## Computed ionisation energy, minimum direct gap and electron affinity for films that contain germanium

The following table summarizes the ionisation energy, minimum direct gap and electron affinity calculated for 15 films that contain germanium, where every calculation used LDA in VASP. Prior to these calculations, all structures were relaxed with PBE.

\begin{tabular}{lrrrrr}
\hline
crystal & crystal structure & film & ionisation energy (eV) & minimum direct gap (eV) & electron affinity (eV) \\
\hline
SiGe(11-20) & P-3m1 & 7.9 Å, H-capped & 4.90 & 1.6 & 3.59 \\
Si5Ge(100) & Imm2 & 7.8 Å, H-capped & 4.83 & 1.1 & 3.72 \\
Si4GeSn(010) & Imm2 & 8.1 Å, H-capped & 4.62 & 0.8 & 3.82 \\
SiGe3(10-10) & P6\_3mc & 13.9 Å, H-capped & 4.47 & 0.5 & 3.95 \\
Ge2Sn(11-20) & P-3m1 & 8.6 Å, H-capped & 4.62 & 0.5 & 4.12 \\
LiGeBO4(100) & I-4 & 9.1 Å & 7.50 & 3.3 & 4.29 \\
Ge2TeS(010) & Cm & 8.1 Å & 5.17 & 1.1 & 4.29 \\
Ge5Te4S(010) & Cm & 8.3 Å & 5.06 & 0.9 & 4.30 \\
Si2GeC(100) & Pmn2\_1 & 3.4 Å & 5.08 & 1.1 & 4.30 \\
Si3GeC2(110) & C222\_1 & 9.1 Å & 4.84 & 0.8 & 4.37 \\
SiGeO4(110) & C222\_1 & 5.1 Å & 8.75 & 4.0 & 4.81 \\
MgGeO3(001) & C2/m & 11.8 Å & 7.33 & 2.5 & 4.92 \\
Cu2GeS3(010) & Cc & 17.0 Å & 5.30 & 0.3 & 5.01 \\
Ge2N2O(010) & Cmc2\_1 & 8.8 Å & 6.89 & 1.6 & 5.30 \\
GeO2(110) & rutile & 6.3 Å & 8.37 & 1.7 & 6.70 \\
\hline
\end{tabular}

Of all entries, SiGeO4(110) shows the largest minimum direct gap, 4.0 eV, and Cu2GeS3(010) the smallest, 0.3 eV. A larger minimum direct gap is mostly found in crystals whose ionisation energy is also higher. Not all pairs follow the trend. For Cu2GeS3(010), the ionisation energy is higher than for Si5Ge(100) (5.30 eV against 4.83 eV), while the minimum direct gap of Cu2GeS3(010) (0.3 eV) is smaller than that of Si5Ge(100) (1.1 eV). The 5 crystals that contain oxygen have a mean minimum direct gap of 2.6 eV, while the remaining ones average 0.9 eV.